The following table summarises the longitudinal speed of sound, Poisson's ratio and shear modulus of 10 crystals of space group Pm-3m, each calculated with PET-OMat-S as implemented in UPET.

```
crystal   longitudinal speed of sound (km/s)  Poisson's ratio  shear modulus (GPa)
NbCo2Ag                                 4.87           0.3543                 49.7
La4Bi3Sb                                3.25           0.2869                 23.4
ZnCr3N                                  6.14           0.2747                 81.0
NbO                                     7.63           0.2787                125.3
Fe3SnC                                  6.38           0.2622                116.4
K3SeF                                   3.98           0.2331                 14.2
BaB6                                    8.28           0.1267                126.0
NiPd3Si8                                5.17           0.4578                 11.1
MnIr3N                                  4.54           0.3492                 75.1
VGaCo2                                  5.98           0.2806                 89.1
```

The shear modulus is highest for BaB6 (126.0 GPa) and lowest for NiPd3Si8 (11.1 GPa). Looking down the table, one sees that the shear modulus mostly follows the longitudinal speed of sound: crystals with a higher longitudinal speed of sound usually have a higher shear modulus. The trend does not hold for NiPd3Si8 and La4Bi3Sb. Although NiPd3Si8 has the higher longitudinal speed of sound of the two (5.17 km/s against 3.25 km/s), its shear modulus is lower than that of La4Bi3Sb (11.1 GPa against 23.4 GPa).